Overview of minimum direct gaps in crystals of space group R3m

For this table we calculated the minimum direct gaps of 11 crystals of space group R3m, using LAK as implemented in VASP. Before these calculations, the crystal structures had been relaxed with rev-vdW-DF2. The mean atomic mass is not a calculated result. It follows directly from the formula.

```
crystal     minimum direct gap (eV)  mean atomic mass (u)
SiPbSbP                       1.592                  97.0
SnPb4Te4Se                    0.960                 153.7
GeS                           0.653                  52.3
SnPbTeS                       0.591                 121.4
GeSnTeS                       0.562                  87.8
CuBiHN                        0.514                  71.9
GeBi2Te3Se                    0.460                 136.1
GeBi2Se4                      0.448                 115.2
SnBiSbTe4                     0.422                 137.1
GeSb2S4                       0.302                  63.5
GeSb2Te3Se                    0.274                 111.1
```

In this table, minimum direct gap and mean atomic mass do not appear to be related in any clear way. Of all entries, GeSb2Te3Se has the smallest minimum direct gap and SiPbSbP the largest, at 0.274 eV and 1.592 eV respectively.